# Table of distance to the site's neighbours, change in volume per atom and maximum gap near the Fermi level for point defects in crystals that contain zinc

This table lists the distance to the site's neighbours, change in volume per atom and maximum gap near the Fermi level of 6 point defects in crystals that contain zinc, as calculated with rSCAN in GPAW 26.7.0.

| crystal | crystal structure | defect | mean distance to neighbours (Å) | change in volume (%) | max. gap near the Fermi level (eV) |
|---|---|---|---|---|---|
| ZnS | zinc blende | 25% N | 1.955 | −12.225 | 2.136 |
| MgZnTe2 | P-4m2 | 12.5% Sb | 2.703 | −0.020 | 1.481 |
| Mg2Zn3CdS6 | P3m1 | 16.7% P | 2.399 | 0.294 | 1.494 |
| Mg6ZnSnO8 | C2/m | 16.7% Al | 1.920 | 1.619 | 1.512 |
| Zn2SeS | R3m | 25% Bi | 2.585 | 4.317 | 0.377 |
| Li2ZnCdP2 | P-4m2 | 25% Pb | 2.774 | 16.502 | 0.358 |

Of all entries, ZnS with 25% N has the largest maximum gap near the Fermi level, at 2.136 eV, and Li2ZnCdP2 with 25% Pb the smallest, at 0.358 eV. In most cases, the crystals whose distance to the site's neighbours is larger have a smaller maximum gap near the Fermi level. Not every pair follows this. For ZnS with 25% N, the distance to the site's neighbours is larger than for Mg6ZnSnO8 with 16.7% Al (1.955 Å against 1.920 Å), but the maximum gap near the Fermi level is larger (2.136 eV against 1.512 eV).